Overview of the calculated defect formation energy, maximum atomic spin moment and maximum shift of a host atom of point defects in crystals that contain titanium

Listed below are the defect formation energy, maximum atomic spin moment and maximum shift of a host atom of 6 point defects in crystals that contain titanium, as calculated with r2SCAN+rVV10 in the unnamed plane-wave code.

| crystal | crystal structure | defect | defect formation energy (eV) | max. spin moment of an atom (μB) | max. shift of a host atom (Å) |
|---|---|---|---|---|---|
| TiCoSb | half-Heusler | F interstitial, cell of 25 atoms | 0.63 | 0.847 | 0.9 |
| HfTi3O8 | Immm | Ti vacancy (site 1 of 2), cell of 35 atoms | 15.20 | 0.296 | 0.6 |
| TiMnSe3 | Cm | Ti vacancy, cell of 29 atoms | 3.17 | 3.961 | 0.6 |
| SrTiO3 | cubic perovskite | O interstitial, cell of 41 atoms | 3.91 | 1.178 | 0.3 |
| ZrTi3O8 | P2/m | O vacancy (site 2 of 4), cell of 47 atoms | 5.34 | 0.252 | 0.3 |
| TiO2 | Fd-3m | Ti vacancy, cell of 23 atoms | 9.02 | 0.780 | 0.0 |

The largest maximum atomic spin moment in the table is found for the Ti vacancy in TiMnSe3 (3.961 μB), and the smallest maximum atomic spin moment for the O vacancy in ZrTi3O8 (0.252 μB). In most cases, the defect formation energy is lower where the maximum atomic spin moment is larger. An exception to this tendency is provided by the Ti vacancy in HfTi3O8 and the O vacancy in ZrTi3O8: the Ti vacancy in HfTi3O8 has the larger maximum atomic spin moment of the two (0.296 μB against 0.252 μB), yet its defect formation energy (15.20 eV) is higher than that of the O vacancy in ZrTi3O8 (5.34 eV).

All defects considered are neutral. Their energies are given for atoms exchanged with the pure elements.